# Density, volume per atom and formation energy for crystals of space group Immm that contain silicon

The table below lists the density, volume per atom and formation energy of 6 crystals of space group Immm that contain silicon, all calculated with PBE in SIESTA 5.4.2.

```
crystal     density (g/cm³)  volume per atom (Å³)  formation energy (eV/atom)
Si3GeO8               4.612                   8.5                      −2.289
Co3Ni2Si10            4.860                  13.1                      −0.425
CoNi2Si6              4.803                  13.2                      −0.386
CoIr2Si6              7.628                  14.8                      −0.435
CoPd2Si6              5.351                  15.2                      −0.250
CoPt2Si6              7.480                  15.2                      −0.409
```

The highest density in the table is that of CoIr2Si6, at 7.628 g/cm³. At the other end stands Si3GeO8, with 4.612 g/cm³. On the whole, a higher density goes with a larger volume per atom in this table.

Not every pair follows this. Although CoIr2Si6 has a higher density than CoPd2Si6 (7.628 g/cm³ against 5.351 g/cm³), its volume per atom is smaller (14.8 Å³ against 15.2 Å³). To find the density, divide the mean atomic mass by the volume per atom. If the mass is given in u and the volume in Å³, a factor of 1.6605 converts the result to g/cm³. As a rule, PBE overestimates volumes slightly and therefore underestimates densities slightly.